Table of minimum direct gap and ionisation energy for films that contain chlorine

The table contains 9 films that contain chlorine. For each crystal it shows the minimum direct gap and ionisation energy, calculated with PBE in Quantum ESPRESSO 7.5.

```
crystal          crystal structure                    film  minimum direct gap (eV)  ionisation energy (eV)
BaClF(100)                  P4/nmm                   8.9 Å                     5.10                     6.4
Na2ClF(110)                 P4/mmm                   5.3 Å                     5.10                     6.9
KCl(110)                 rock salt                  13.5 Å                     4.34                     5.8
Li4BrCl3(11-20)               R-3m                   5.6 Å                     4.23                     6.1
K2BrCl(11-20)                 R-3m                   4.6 Å                     4.21                     5.9
CsAgCl2(001)                  Cmcm                   5.8 Å                     2.85                     5.5
ScH2Cl(11-20)               P6/mmm                   3.6 Å                     2.46                     6.5
KSeClO3(001)                     –  7 Å, Se at the surface                     1.14                     5.7
Y2Cl3(010)                    C2/m                   3.8 Å                     0.18                     3.0
```

The minimum direct gap and the ionisation energy tend to rise together: a larger minimum direct gap usually goes with a higher ionisation energy. The tendency does not hold for KCl(110) and ScH2Cl(11-20). For KCl(110), the minimum direct gap is 4.34 eV and the ionisation energy is 5.8 eV. For ScH2Cl(11-20), they are 2.46 eV and 6.5 eV. So KCl(110) has the larger minimum direct gap but the lower ionisation energy.